### Table of elastic constant C13, density and elastic constant C44 for crystals that contain tin

We calculated the elastic constant C13, density and elastic constant C44 of 19 crystals that contain tin with PBE+D3(BJ), using VASP, and the results are given below.

| crystal | structure | C13 (GPa) | density (g/cm³) | C44 (GPa) |
|---|---|---|---|---|
| Sn3Se4S2 | R3 | 16 | 5.53 | 11 |
| SnPbBr6 | R3 | 6 | 4.90 | 6 |
| Sn3SeS5 | P3m1 | 14 | 4.77 | 11 |
| SnPb3I8 | P-3m1 | 9 | 5.87 | 7 |
| SnS2 | P6_3mc | 12 | 4.48 | 11 |
| GeSnSe2S2 | P3m1 | 18 | 5.11 | 11 |
| SnBi2Sb2Te7 | P-3m1 | 30 | 7.18 | 41 |
| SnO2 | P3_221 | 10 | 5.11 | 1 |
| PtSn2S6 | P-3m1 | 20 | 5.53 | 14 |
| CdSnBr6 | R3 | 5 | 4.71 | 5 |
| PtSnS4 | P-3m1 | 23 | 6.09 | 17 |
| ZrHfSn2S8 | P3m1 | 10 | 4.74 | 8 |
| TiSnSe4 | P3m1 | 14 | 5.67 | 8 |
| ZrSnTe | P4/nmm | 46 | 7.87 | 59 |
| SnSe2 | P6_3mc | 16 | 6.00 | 12 |
| ZrSnS4 | P-3m1 | 11 | 4.23 | 11 |
| ZnSnBr6 | R3 | 4 | 4.69 | 5 |
| SnO2 | P4_2/mnm | 134 | 6.72 | 87 |
| SnPbI6 | R3 | 8 | 5.52 | 5 |

- At the top of the range in elastic constant C13 stood SnO2 (P4_2/mnm) with 134 GPa, and at the bottom ZnSnBr6 with 4 GPa.
- On the whole, the elastic constant C13 rose with the elastic constant C44, though not in every case.
- SnPbBr6 and SnO2 (P3_221) went against this. SnPbBr6 had the higher elastic constant C44, 6 GPa against 1 GPa, but its elastic constant C13, 6 GPa, was lower than the 10 GPa of SnO2 (P3_221).